# Crystals of space group C2/m: minimum direct gap and formation energy

The minimum direct gap and formation energy in the following table were computed in VASP with rev-vdW-DF2, for 9 crystals of space group C2/m. Unlike the other columns, the mean atomic mass was not calculated but taken from the formula.

| crystal | minimum direct gap (eV) | mean atomic mass (u) | formation energy (eV/atom) |
|---|---|---|---|
| Mg3GeO4 | 1.721 | 26.2 | -2.205 |
| SnPbCl4 | 2.697 | 78.0 | -1.199 |
| GaAgBr2Cl2 | 1.306 | 68.1 | -0.882 |
| B3PN2 | 1.051 | 15.2 | -0.578 |
| MnBiS3 | 0.651 | 72.0 | -0.471 |
| MnSbS3 | 0.572 | 54.6 | -0.437 |
| In2TeSe | 0.549 | 109.1 | -0.367 |
| Sn2TeSe | 0.328 | 111.0 | -0.366 |
| P2TeSeS | 0.558 | 60.1 | 0.010 |

There is a general tendency for the minimum direct gap to fall as the formation energy rises, though not in every case. Compare SnPbCl4 and Mg3GeO4: the formation energy is higher for SnPbCl4 (-1.199 eV/atom, against -2.205 eV/atom), but the minimum direct gap is larger (2.697 eV, against 1.721 eV). SnPbCl4 has the largest minimum direct gap in the table, 2.697 eV, and Sn2TeSe the smallest, 0.328 eV.